### Crystals of three elements: band gap and effective hole mass

This table lists 18 crystals of three elements with their band gap and effective hole mass. All values were calculated with PBE+D4 in CP2K 2026.2.

```
crystal   structure  band gap (eV)  hole mass (mₑ)
NaAgO        I4/mmm           1.21            2.86
NaLiC2         Imm2           3.69            1.71
Rb3NaBr4      Pm-3m           3.74            1.37
Ba2SrCl6      P-62m           4.52            1.30
Li3PSe4       I-42m           1.74            0.91
CsRb3H4       Pm-3m           2.48            0.78
MgZn2O3       I-4m2           1.36            0.65
K5Ba2Sb3     I4/mmm           0.59            0.54
BaMgSe2        R-3m           1.70            0.34
MgZn2Se3      I-4m2           1.59            0.30
GaBP2           R3m           0.38            0.26
Al2SbAs        P3m1           0.34            0.23
Cd2SeS        P-4m2           0.74            0.21
Ga4AsP3       P-43m           1.25            0.17
Cd4Se3S       P-43m           0.64            0.17
Al4GaSb5       Imm2           0.97            0.15
Al4BiSb3      P-4m2           1.01            0.14
In2SeS        P-6m2           0.37            0.14
```

A larger effective hole mass usually goes with a larger band gap in this table, with some exceptions. Against this tendency, K5Ba2Sb3 has a larger effective hole mass than Ga4AsP3 (0.54 mₑ against 0.17 mₑ) but a smaller band gap (0.59 eV against 1.25 eV).

With an effective hole mass of 0.23 mₑ against 0.14 mₑ for Al4BiSb3, Al2SbAs has the larger effective hole mass of the two. Here too the tendency fails, since the band gap of Al2SbAs (0.34 eV) is smaller than that of Al4BiSb3 (1.01 eV). Averaged over the 3 crystals that contain sodium, the effective hole mass is 1.98 mₑ, against 0.42 mₑ for the rest.